# Density, mean nearest-neighbour distance and formation energy of selected crystals of space group I4/mcm that contain sulfur

The following table summarizes calculated density, mean nearest-neighbour distance and formation energy for 15 crystals of space group I4/mcm that contain sulfur. The calculations employed MACE-MPA-0 as implemented in MACE 0.3.16. Values of the mean atomic mass follow from the formula of each crystal and are not calculation results.

| crystal | density (g/cm³) | mean atomic mass (u) | mean nearest-neighbour distance (Å) | formation energy (eV/atom) |
|---|---|---|---|---|
| InAgS2 | 5.6 | 72 | 2.6546 | −0.2069 |
| BaHfS3 | 5.5 | 82 | 2.6594 | −1.8383 |
| TlS | 7.0 | 118 | 2.8129 | −0.2165 |
| InS | 4.5 | 73 | 2.7254 | −0.4356 |
| CsInS2 | 4.0 | 78 | 2.7864 | −0.9079 |
| GaS | 3.9 | 51 | 2.5074 | −0.4793 |
| GaInS3 | 4.5 | 56 | 2.4814 | −0.1425 |
| CaTiS3 | 3.0 | 37 | 2.5094 | −1.4684 |
| KInS2 | 3.4 | 55 | 2.7407 | −0.9203 |
| CdPbS2 | 6.9 | 96 | 2.7447 | −0.4276 |
| AlGaS2 | 3.2 | 40 | 2.4615 | −0.7257 |
| InTlS2 | 5.8 | 96 | 2.7352 | −0.5282 |
| RbInS2 | 3.8 | 66 | 2.7574 | −0.9122 |
| SnS2 | 4.4 | 61 | 2.4155 | −0.1974 |
| CaOsS3 | 5.7 | 65 | 2.4882 | −0.7138 |

In general, the mean atomic mass is higher where the mean nearest-neighbour distance is larger, although the relation is not strict. This tendency is not without exceptions. Although CaTiS3 has the larger mean nearest-neighbour distance (2.5094 Å against 2.4155 Å for SnS2), its mean atomic mass of 37 u is lower than that of SnS2, 61 u. The series KInS2 2.7407 Å, RbInS2 2.7574 Å, CsInS2 2.7864 Å, which differs only in one element taken from successive periods of the same group, shows a steady increase in mean nearest-neighbour distance.